# Table of densities of states near the Fermi level for crystals of three elements

For 10 crystals of three elements, the table gives the densities of states near the Fermi level as calculated with PBE using PySCF 2.15.1. The geometries used here had been relaxed with PBEsol. The column of mean atomic mass is taken from the formula of each crystal.

```
crystal,mean atomic mass (u),DOS within 0.2 eV of the Fermi level (states/eV per atom)
Ge5Sn2Pb3 (I-4m2),122.22,0.12
PdPtSi2 (Pmc2_1),89.42,0.24
ZnPd5Se (P4/mmm),96.64,0.25
NbW2Si6 (Fmmm),69.90,0.26
Hg2TeSe (P4/mmm),151.94,0.53
TbLuFe4 (F-43m),92.88,0.55
GdCo3B2 (P6/mmm),59.28,0.56
NiPdSi (half-Heusler),64.40,0.59
DyAuGe (P6_3mc),144.03,1.78
TmInAu2 (Heusler),169.42,3.40
```

The mean atomic mass does not follow the density of states near the Fermi level in any clear way here. The highest density of states near the Fermi level is found for TmInAu2 and the lowest for Ge5Sn2Pb3, with 3.40 states/eV per atom and 0.12 states/eV per atom.